### Computed maximum zone-centre phonon frequency without LO shift, elastic constant C12 and elastic constant C13 in crystals that contain lanthanum

The table below lists the maximum zone-centre phonon frequency without LO shift, elastic constant C12 and elastic constant C13 of 11 crystals that contain lanthanum. I calculated all values with SevenNet-0 in SevenNet.

```
crystal      structure  max. phonon at Γ, no LO shift (cm⁻¹)  C12 (GPa)  C13 (GPa)
LaGa2BiO6        P-3m1                                   659      122.7     130.97
KLaZr2O6        P4/mmm                                   743       79.2      99.69
La2Ti3PdO10      I-4m2                                   656       71.8      79.26
LaNbInC         P6_3mc                                   474       44.0      73.29
CaLa2Cu2O6      I4/mmm                                   599       88.6      72.70
LaAl3Hg           I4mm                                   328       62.4      66.04
CsLaPb2O6       P4/mmm                                   534       59.5      58.94
LaY4As5           R-3m                                   184       45.7      54.97
LaCuC2O6           R-3                                  1357      135.9      49.51
LaCeCd3Pb3       P-4m2                                    94       45.0      45.39
LaNbSn2O6          R-3                                   663       98.9      34.88
```

I see a tendency for maximum zone-centre phonon frequency without LO shift and elastic constant C12 to go up together, with some exceptions. Compare KLaZr2O6 with LaGa2BiO6: with maximum zone-centre phonon frequency without LO shift values of 743 cm⁻¹ and 659 cm⁻¹, the maximum zone-centre phonon frequency without LO shift of KLaZr2O6 is higher. Its elastic constant C12, however, is lower, at 79.2 GPa against 122.7 GPa. The maximum zone-centre phonon frequency without LO shift of LaGa2BiO6 (659 cm⁻¹) is close to that of La2Ti3PdO10 (656 cm⁻¹). Their elastic constants C12, 122.7 GPa and 71.8 GPa, differ clearly.